Table of change in volume per atom and distance to the site's neighbours for mercury-doped crystals that contain tellurium

The table below lists the change in volume per atom and distance to the site's neighbours of 7 mercury-doped crystals that contain tellurium, all calculated with PET-OMat-S in UPET.

```json
[
  {"crystal": "Ga2Te5", "crystal structure": "I4/m", "defect": "Hg-doped, cell of 56 atoms", "change in volume (%)": 0.08, "mean distance to neighbours (Å)": 2.877},
  {"crystal": "CdTe", "crystal structure": "wurtzite", "defect": "Hg-doped, cell of 36 atoms", "change in volume (%)": 0.09, "mean distance to neighbours (Å)": 2.880},
  {"crystal": "Mg3ZnTe4", "crystal structure": "P-43m", "defect": "Hg-doped, cell of 32 atoms", "change in volume (%)": 0.33, "mean distance to neighbours (Å)": 2.871},
  {"crystal": "AlAgTe2", "crystal structure": "I-42d", "defect": "Hg-doped, cell of 32 atoms", "change in volume (%)": 1.12, "mean distance to neighbours (Å)": 2.840},
  {"crystal": "ZnTe", "crystal structure": "P6_422", "defect": "Hg-doped, cell of 24 atoms", "change in volume (%)": 1.86, "mean distance to neighbours (Å)": 2.864},
  {"crystal": "MgCu2GeTe4", "crystal structure": "I-42m", "defect": "Hg-doped, cell of 40 atoms", "change in volume (%)": 2.10, "mean distance to neighbours (Å)": 2.860},
  {"crystal": "AlCuTe2", "crystal structure": "P3m1", "defect": "Hg-doped, cell of 36 atoms", "change in volume (%)": 2.39, "mean distance to neighbours (Å)": 2.890}
]
```

Comparing the distance to the site's neighbours with the change in volume per atom, no clear trend emerges across these crystals. The change in volume per atom ranges from 0.08 % for Hg-doped Ga2Te5 to 2.39 % for Hg-doped AlCuTe2.